The table lists the maximum atomic spin moment and formation energy of 12 crystals that contain oxygen, which we calculate with PBE+U in VASP 6.6.1.

| crystal | structure | max. spin moment of an atom (μB) | formation energy (eV/atom) |
|---|---|---|---|
| NaTi2Ni6O13 | R-3 | 1.51 | −1.72 |
| Ni2BiAsO6 | Cmcm | 1.79 | −1.52 |
| BaYV2O6 | P-1 | 1.83 | −3.05 |
| NaCr4Co3O12 | Im-3 | 2.77 | −1.81 |
| Rb3CrNiO4 | Cmcm | 2.88 | −1.49 |
| Ba2SrCr2O6 | I4/mmm | 2.92 | −2.73 |
| Ca8MnSi2O14 | C2 | 3.04 | −3.23 |
| Cs5KFe2O5 | Cm | 3.66 | −1.43 |
| FeCu6O4 | P4_2/nmc | 3.70 | −0.63 |
| MnTl5O4 | Pmn2_1 | 3.82 | −1.02 |
| InFeCo3O6 | Cm | 4.20 | −1.55 |
| Mn4AlGaO7 | P6_3/mmc | 4.55 | −2.17 |

We find no clear link between formation energy and maximum atomic spin moment here. FeCu6O4 has the highest formation energy in the table, −0.63 eV/atom, and Ca8MnSi2O14 has the lowest formation energy, −3.23 eV/atom.